### The effective electron mass, volume per atom and formation energy of crystals that contain germanium

The unnamed code was used with PBE to calculate the effective electron mass, volume per atom and formation energy of 12 crystals that contain germanium. The table gives the results. PBE usually gives volumes slightly larger than measured. Densities therefore come out slightly too low.

\begin{tabular}{lrrrr}
\hline
crystal & structure & electron mass (mₑ) & volume per atom (Å³) & formation energy (eV/atom) \\
\hline
GeSn3F8 & C2 & 0.807 & 19.662 & -2.2247 \\
MgTiGeSnO6 & R3 & 0.748 & 12.138 & -2.0721 \\
MgGe2O5 & Cmcm & 0.287 & 11.044 & -1.8481 \\
SiGe2SnO8 & P-1 & 0.238 & 9.954 & -1.7799 \\
Ge2SnO6 & C2 & 0.417 & 15.675 & -1.5013 \\
Zr3Ge3N8 & R3 & 0.356 & 13.780 & -0.5630 \\
CaMgGe & half-Heusler & 0.349 & 26.122 & -0.4978 \\
Zn4SiGe3N8 & P1 & 0.212 & 12.041 & -0.2333 \\
Ge2SnTe2S & Cm & 0.230 & 27.658 & -0.1878 \\
SiGeSnN4 & Cm & 0.184 & 10.746 & -0.0845 \\
Ge3N4 & P31c & 0.237 & 12.810 & -0.0034 \\
SiGe2Sn3N8 & Cm & 0.130 & 11.645 & 0.1220 \\
\hline
\end{tabular}

The formation energy ranges from −2.2247 eV/atom for GeSn3F8 to 0.1220 eV/atom for SiGe2Sn3N8. The formation energy tends to fall as the effective electron mass rises. It is mostly lower where the effective electron mass is larger. Check Ge2SnO6 and MgGe2O5 for yourself. Ge2SnO6 has the larger effective electron mass (0.417 mₑ, against 0.287 mₑ for MgGe2O5), yet its formation energy (−1.5013 eV/atom) is higher than that of MgGe2O5 (−1.8481 eV/atom). Another counterexample is Zr3Ge3N8 compared with SiGe2SnO8. Zr3Ge3N8 has the larger effective electron mass (0.356 mₑ vs. 0.238 mₑ). Its formation energy is higher (−0.5630 eV/atom vs. −1.7799 eV/atom). SiGe2SnO8 and Ge3N4 have nearly the same effective electron mass, 0.238 mₑ and 0.237 mₑ. Their formation energy differs clearly, −1.7799 eV/atom against −0.0034 eV/atom. Of the crystals listed, 4 contain oxygen. Their formation energy averages −1.8003 eV/atom, against −0.4591 eV/atom for the others.